Band gap and ionisation energy across films that contain silicon

The table below lists the band gap and ionisation energy of 8 films that contain silicon, all calculated with HSE06 in VASP 6.6.1. The crystal structures were relaxed beforehand with r2SCAN, not with the method used for these values.

```
crystal,crystal structure,film,band gap (eV),ionisation energy (eV)
ThSiO4(110),I4_1/amd,7.6 Å,5.672,8.05
ZnSiO3(11-20),R3m,9.4 Å,4.587,7.98
CuSi2N3(110),Cmc2_1,4.7 Å,4.249,6.43
Si2GeN4(010),P2_1/m,5.9 Å,2.913,6.95
CdSiSbN(11-20),P3m1,5.9 Å,1.477,5.36
SiSn(001),Pmma,"12.2 Å, H-capped",0.995,4.75
Ba2Si(111),antifluorite,13.9 Å,0.541,2.17
Mg2Si(311),antifluorite,22.9 Å,0.440,3.96
```

If you sort by band gap, ThSiO4(110) comes out on top with 5.672 eV and Mg2Si(311) at the bottom with 0.440 eV. Looking down the columns, crystals with a larger band gap usually also show a higher ionisation energy. Compare CuSi2N3(110) with Si2GeN4(010). Although CuSi2N3(110) has the larger band gap, 4.249 eV against 2.913 eV, its ionisation energy of 6.43 eV is lower than that of Si2GeN4(010), 6.95 eV.